The following table gives the lattice parameter c and mean nearest-neighbour distance for 10 crystals of space group R-3c that contain fluorine. The values are results of SevenNet-l3i5 calculations run in SevenNet 0.13.0. Unlike the other columns, the mean atomic mass is derived from the formula alone and not from the calculations.

| crystal | mean atomic mass (u) | c (Å) | mean nearest-neighbour distance (Å) |
|---|---|---|---|
| Li2F3 | 14.17 | 14.5242 | 1.95 |
| AlF3 | 20.99 | 12.6051 | 1.82 |
| VF3 | 26.98 | 13.7022 | 1.98 |
| CrF3 | 27.25 | 13.4845 | 1.95 |
| FeF3 | 28.21 | 13.5262 | 1.96 |
| NiF3 | 28.92 | 13.2664 | 1.92 |
| GaF3 | 31.68 | 13.2757 | 1.92 |
| Cu2F3 | 36.82 | 14.0622 | 2.06 |
| InF3 | 42.95 | 14.6522 | 2.11 |
| ZnHgF3 | 64.59 | 14.1035 | 2.19 |

Crystals with a larger mean nearest-neighbour distance tend to have a larger lattice parameter c as well, although the relation is not strict. The trend does not hold for all pairs. The mean nearest-neighbour distance of VF3 is larger than that of Li2F3 (1.98 Å against 1.95 Å), but its lattice parameter c is smaller (13.7022 Å against 14.5242 Å). The mean nearest-neighbour distance increases monotonically in the series AlF3 1.82 Å, GaF3 1.92 Å, InF3 2.11 Å, where only one element changes, moving down a group.